Calculated mean nearest-neighbour distance and density of states near the Fermi level of crystals that contain cobalt

I ran PBEsol calculations in VASP 6.6.1 for 9 crystals that contain cobalt. The table gives the resulting mean nearest-neighbour distance and density of states near the Fermi level for each of them.

\begin{tabular}{lrrr}
\hline
crystal & structure & mean nearest-neighbour distance (Å) & DOS within 0.2 eV of the Fermi level (states/eV per atom) \\
\hline
Zr6ZnCo & Pm-3 & 2.719 & 1.41 \\
TaCo2Cu & P3m1 & 2.490 & 0.99 \\
VCoSi2 & P4/mmm & 2.477 & 0.83 \\
Fe2CoRh & P4/mmm & 2.467 & 0.83 \\
ZnCo & CsCl type & 2.454 & 1.45 \\
Al2CoCu2 & Imm2 & 2.448 & 0.44 \\
V2CoNiSi2 & R3m & 2.317 & 0.95 \\
CoCuSi2 & Pmn2\_1 & 2.271 & 0.35 \\
Sr2FeCoO6 & Fm-3m & 2.044 & 0.42 \\
\hline
\end{tabular}

- The density of states near the Fermi level ranges from 0.35 states/eV per atom for CoCuSi2 up to 1.45 states/eV per atom for ZnCo.
- A higher density of states near the Fermi level tends to come with a larger mean nearest-neighbour distance here, although the pattern is not strict.
- Not every pair fits. The mean nearest-neighbour distance of ZnCo is smaller than that of TaCo2Cu (2.454 Å against 2.490 Å), although the density of states near the Fermi level of ZnCo is higher (1.45 states/eV per atom against 0.99 states/eV per atom).
- I split the table into the 3 crystals that contain copper and the remaining ones. Their mean densities of states near the Fermi level are 0.59 states/eV per atom and 0.98 states/eV per atom.